This log entry collects the minimum direct gaps of 11 crystals of two elements, calculated at the RPBE level in SIESTA. The geometries used here come from an earlier relaxation with PBEsol. For reference, the mean atomic mass is read off the formula rather than calculated.

```
crystal,minimum direct gap (eV),mean atomic mass (u)
CuBr (zinc blende),1.20,71.7
Sn3N4 (I-43d),0.51,58.9
In2O3 (Pbcn),1.10,55.5
Si3Sn (R3m),0.42,50.7
SnO2 (Pbcn),1.25,50.2
Zr3N4 (I-43d),1.70,47.1
Ge3N4 (I-43d),2.05,39.1
Ga2O3 (Pbcn),2.78,37.5
Sc2O3 (Pbcn),3.72,27.6
TiO2 (Pbcn),2.71,26.6
Al2O3 (Pbcn),5.63,20.4
```

At the top of the range sits Al2O3, with a minimum direct gap of 5.63 eV. Si3Sn is at the bottom with 0.42 eV. Set side by side, minimum direct gap and mean atomic mass mostly run against each other, a larger minimum direct gap going with a lower mean atomic mass. Not every pair follows the tendency. The minimum direct gap of CuBr is larger than that of Si3Sn (1.20 eV versus 0.42 eV), while its mean atomic mass of 71.7 u is higher than the 50.7 u of Si3Sn.